For 18 point defects in crystals that contain tin, we calculated the defect formation energy and outward shift of the neighbours with PET-MAD-S 1.6+D3(BJ), using UPET. The results are collected in the table below.

```
crystal      crystal structure                                                                      defect  defect formation energy (eV)  mean outward shift of neighbours (Å)
Hf2SnSe3S3                P3m1                                   S vacancy (site 2 of 3), cell of 62 atoms                          2.31                                   0.1
Ge5Sn3                    P3m1                                  Sn vacancy (site 3 of 3), cell of 31 atoms                          2.46                                  -0.4
ZnSnSe2                    R3m                          Sn-on-Se antisite (next to 3 Sn), cell of 28 atoms                          1.91                                  -0.2
HfSn3SeS7                 P3m1                            Se-on-S antisite (site 4 of 7), cell of 36 atoms                          0.28                                   0.0
GeSn2Se6                  C2/m                                                Sn vacancy, cell of 26 atoms                          2.23                                  -0.4
Zr2Sn2Se5S3                 Cm                         Zr vacancy (next to 2 S and 4 Se), cell of 23 atoms                          7.39                                  -0.2
SiGe2Sn                  I-42d  Ge-on-Sn antisite, −3% biaxial strain in the (001) plane, cell of 32 atoms                         -0.08                                  -0.1
GeSn3Se8                  P2/m                                  Se vacancy (site 2 of 4), cell of 23 atoms                          0.77                                   0.2
SnSeS                     P3m1                                   S vacancy (site 4 of 4), cell of 35 atoms                          1.78                                   0.1
Si5SnC6                     Pm                                  Si vacancy (site 3 of 5), cell of 23 atoms                          7.31                                   0.3
SnC                     P6_3mc                            Sn-on-C antisite (site 1 of 3), cell of 48 atoms                          4.40                                   0.4
SiGeSnN4                    Pm                           Ge-on-Sn antisite (site 1 of 2), cell of 28 atoms                         -1.65                                  -0.2
Sn3Se2S4                     –           Se-on-Sn antisite (next to 5 S and 1 Se), sheet, cell of 27 atoms                          2.54                                   0.0
ZrSnSe4                  P-3m1                                         Sn-on-Zr antisite, cell of 24 atoms                          3.71                                   0.0
Sn2SeS3                   Imm2                                          S-on-Se antisite, cell of 24 atoms                         -0.26                                   0.0
TiSn2Se6                 P-3m1                                         Sn-on-Ti antisite, cell of 36 atoms                          2.49                                   0.1
GeSnSe3S                  P3m1                                          S-on-Sn antisite, cell of 24 atoms                          2.67                                  -0.1
SnS2                         –                                   S-on-Sn antisite, sheet, cell of 36 atoms                          4.11                                  -0.1
```

The defect formation energy does not follow the outward shift of the neighbours in any clear way in this set.